# Results: density, volume per atom and formation energy of crystals that contain titanium

The values of density, volume per atom and formation energy shown here for 12 crystals that contain titanium come from r2SCAN+D3(BJ) calculations carried out in the unnamed plane-wave code.

```
crystal,structure,density (g/cm³),volume per atom (Å³),formation energy (eV/atom)
Zr3TiTe8,R-3m,5.99,31.006,-0.977
ZrTiSe6,Pm,5.58,22.809,-1.095
TiSn2SeS5,P3m1,4.34,22.299,-0.864
TiPBr,P3m1,4.02,21.841,-1.035
ZrTiS4,C2/m,3.53,20.932,-1.712
TiSeS,P3m1,4.30,20.445,-1.450
Zr2TiSnN4Cl4,Fmm2,4.01,18.890,-1.566
Ti2CuAg,P4mm,7.33,15.137,-0.083
Hf2TiTaN2,Amm2,12.20,13.926,-1.315
Ca2ZrTiO6,I4/m,4.35,12.035,-3.518
Hf3TiO8,Immm,8.24,11.940,-3.660
HfTiO4,I4_1md,7.05,11.399,-3.546
```

The volume per atom ranges from 11.399 Å³ for HfTiO4 up to 31.006 Å³ for Zr3TiTe8. On the whole, crystals with a larger volume per atom also have a higher formation energy, though the trend is not strict. One exception is ZrTiSe6 against Ti2CuAg: ZrTiSe6 has the larger volume per atom (22.809 Å³ against 15.137 Å³), yet its formation energy is lower, at -1.095 eV/atom compared with -0.083 eV/atom. Taking only the 3 crystals that contain oxygen, the mean volume per atom is 11.791 Å³. For the others it is 20.809 Å³.